## Calculated maximum atomic spin moment and band gap for crystals of space group C2/m

The table lists maximum atomic spin moment and band gap for 6 crystals of space group C2/m, calculated with optB86b-vdW in VASP. All structures used here come from a prior relaxation with r2SCAN.

\begin{tabular}{lrr}
\hline
crystal & max. spin moment of an atom (μB) & band gap (eV) \\
\hline
MnH4Cl2O2 & 4.46 & 1.7 \\
MnH4Br2O2 & 4.44 & 1.6 \\
Sr4MnPdO6 & 3.14 & 0.0 \\
Na2MnO3 & 2.74 & 1.3 \\
Na2IrO3 & 0.62 & 0.0 \\
Ca2PtRhO6 & 0.54 & 0.0 \\
\hline
\end{tabular}

MnH4Cl2O2 tops the table in maximum atomic spin moment with 4.46 μB, while Ca2PtRhO6 comes last with 0.54 μB. There is a tendency for the maximum atomic spin moment to be larger in crystals whose band gap is larger. The tendency does not hold for Na2MnO3 and Sr4MnPdO6. The band gap of Na2MnO3 is larger, at 1.3 eV against 0.0 eV, but its maximum atomic spin moment is smaller: 2.74 μB against 3.14 μB.